A table of density of states near the Fermi level, distance to the site's neighbours and change in volume per atom for point defects in crystals that contain carbon

Using GPAW 26.7.0 with PBEsol, I calculated the density of states near the Fermi level, distance to the site's neighbours and change in volume per atom of 9 point defects in crystals that contain carbon, and these are the values.

```
crystal  crystal structure                                            defect  DOS within 0.4 eV of the Fermi level (states/eV per atom)  mean distance to neighbours (Å)  change in volume (%)
TiTa5C6               Cmmm                                          16.7% Ge                                                        0.3                             2.79                 25.71
MoC                WC type                                          5.56% Fe                                                        0.2                             2.14                 -1.16
VC               rock salt                        Ta-doped, cell of 32 atoms                                                        0.5                             2.13                  1.87
Si8GeC7                 Pm                                          14.3% As                                                        0.1                             2.74                 12.46
ZrC              rock salt                        Ti-doped, cell of 32 atoms                                                        0.2                             2.27                 -1.24
VAlC2                 P3m1  12.5% Zn, +2% biaxial strain in the (0001) plane                                                        0.4                             2.13                 -0.25
Si2Ge9C               P3m1                        Bi-doped, cell of 36 atoms                                                        0.2                             2.69                  2.42
TaNbC2                 P-6                                          11.1% Pb                                                        0.4                             2.62                  1.78
HfTaC2                R-3m                                          14.3% Sc                                                        0.2                             2.28                  0.58
```

In general, where the distance to the site's neighbours is larger, the change in volume per atom tends to be larger too. Compared with Ta-doped VC, Ti-doped ZrC has a larger distance to the site's neighbours (2.27 Å against 2.13 Å) and still a change in volume per atom that is smaller (-1.24 % against 1.87 %).